### Comparing density of states near the Fermi level and mean nearest-neighbour distance across crystals that contain tin

Below are 16 crystals that contain tin. Their density of states near the Fermi level and mean nearest-neighbour distance come from calculations with PBEsol, run in CP2K 2026.2. The mean atomic mass follows from the formula alone. No calculation of the crystal is needed for it.

| crystal | structure | DOS within 0.2 eV of the Fermi level (states/eV per atom) | mean atomic mass (u) | mean nearest-neighbour distance (Å) |
|---|---|---|---|---|
| BaAl2SnO6 | P4/mmm | 0.27 | 40.60 | 2.0335 |
| Al3Sn | I4/mmm | 0.44 | 49.91 | 3.0141 |
| CoNiSnS4 | Cm | 0.39 | 52.08 | 2.2439 |
| Ba2NbSnO6 | P4/mmm | 0.17 | 58.23 | 2.2267 |
| Nb5Ge2SnC2 | R3m | 0.73 | 75.25 | 2.2966 |
| SnS | P4_2/mmc | 0.56 | 75.38 | 2.7181 |
| NiSn | NiAs type | 0.53 | 88.70 | 2.5750 |
| ZrGe5Sn4 | R3m | 0.22 | 92.92 | 2.6284 |
| SnSe | P4_2/mmc | 0.61 | 98.84 | 2.8384 |
| LiCdAuSn | F-43m | 0.26 | 108.76 | 2.9249 |
| PdSn | R-3m | 0.57 | 112.56 | 2.8238 |
| InPdSn2 | P-3m1 | 0.43 | 114.66 | 2.7780 |
| Cu2SnPbTe4 | I-4 | 0.57 | 120.43 | 2.6793 |
| Ge2SnPb5C2 | R3m | 0.45 | 132.40 | 2.5828 |
| AuPdSnBi | P3m1 | 0.43 | 157.77 | 2.7926 |
| GeSnPb6 | P-42m | 0.25 | 179.32 | 2.8778 |

Knowing the density of states near the Fermi level of a crystal here tells us little about its mean nearest-neighbour distance. The two are not clearly related. Nb5Ge2SnC2 has the highest density of states near the Fermi level in the table, 0.73 states/eV per atom. At the other end, Ba2NbSnO6 has the lowest density of states near the Fermi level, 0.17 states/eV per atom.